# Computed Debye temperature, lattice parameter a, net spin moment per atom and elastic constant C12 of crystals of the Cu3Au type that contain nickel

Listed are 7 crystals of the Cu3Au type that contain nickel with their Debye temperature, lattice parameter a, net spin moment per atom and elastic constant C12, as calculated in VASP with PBE.

```
crystal,elastic Debye temperature (K),a (Å),net moment per atom (μB),C12 (GPa)
MnNi3,482,3.567,1.22,136.39
FeNi3,493,3.543,1.19,155.40
Ni3Pd,423,3.644,0.60,149.21
Ni3Au,337,3.699,0.40,149.69
GaNi3,433,3.585,0.19,150.35
AlNi3,502,3.566,0.18,149.66
NbNi3,279,3.683,0.17,175.09
```

Where the Debye temperature was higher, the lattice parameter a was mostly smaller. Ni3Au and NbNi3 did not fit the tendency. Ni3Au had the higher Debye temperature, 337 K against 279 K, and still the larger lattice parameter a, 3.699 Å against 3.683 Å.